Crystals that contain bismuth: density, minimum direct gap and volume per atom

I ran PBEsol calculations in GPAW 26.7.0 for 11 crystals that contain bismuth. The table gives their density, minimum direct gap and volume per atom. The mean atomic mass is not a result of the calculations. It follows from the formula.

| crystal | structure | density (g/cm³) | mean atomic mass (u) | minimum direct gap (eV) | volume per atom (Å³) |
|---|---|---|---|---|---|
| Li3BiS3 | R3c | 4.01 | 46.57 | 2.7 | 19.285 |
| CsRbAgBiCl6 | F-43m | 4.12 | 74.79 | 2.6 | 30.168 |
| Cs2NaBiF6 | P4/mmm | 5.10 | 61.18 | 3.2 | 19.904 |
| Al2BiSb | R3m | 5.24 | 96.18 | 0.5 | 30.478 |
| SrMg2Bi2 | P-3m1 | 5.87 | 110.84 | 0.6 | 31.379 |
| Cs2CuBiF6 | Fm-3m | 5.98 | 65.23 | 1.5 | 18.127 |
| SrBiAsO6 | P312 | 6.05 | 51.95 | 1.9 | 14.254 |
| AlBiSe3 | R3c | 6.37 | 94.58 | 1.2 | 24.659 |
| BiSbTe2Se2 | Cm | 6.45 | 123.98 | 0.4 | 31.901 |
| LaIn2BiO6 | P-3m1 | 7.31 | 67.35 | 2.4 | 15.301 |
| TaBiO4 | I4_1/amd | 8.04 | 75.65 | 3.2 | 15.626 |

Averaged over the 3 crystals that contain oxygen, the minimum direct gap is 2.5 eV. For the rest it is 1.6 eV. Minimum direct gap and mean atomic mass mostly move in opposite directions. Where the minimum direct gap is larger, the mean atomic mass is usually lower. TaBiO4 and SrBiAsO6 go against this. TaBiO4 has the larger minimum direct gap, 3.2 eV against 1.9 eV. Yet its mean atomic mass is higher, 75.65 u against 51.95 u.